Using the chgnet package with CHGNet 0.3.0, we computed the density and volume per atom for a set of 7 elemental crystals, listed in the table that follows.

| crystal | structure | density (g/cm³) | volume per atom (Å³) |
|---|---|---|---|
| Y | fcc | 4.5 | 32.9 |
| Sn | I4_1/amd | 6.5 | 30.1 |
| Nb | fcc | 8.2 | 18.9 |
| Ta | bcc | 16.4 | 18.4 |
| Tc | hcp | 11.2 | 14.6 |
| Os | hcp | 22.0 | 14.4 |
| Ru | bcc | 11.8 | 14.3 |

- The volume per atom spans from 14.3 Å³ for Ru up to 32.9 Å³ for Y.
- Sorting the table by density shows that the volume per atom mostly goes the other way, so a higher density tends to go with a smaller volume per atom.
- Not every crystal fits, though. Ta has a density of 16.4 g/cm³ against 11.2 g/cm³ for Tc, but its volume per atom, at 18.4 Å³, is larger than the 14.6 Å³ of Tc.
- Although the atoms of Ta take up more room than those of Tc, Ta is denser. This comes down to mass: the mean atomic mass is 181 u for Ta and 97 u for Tc.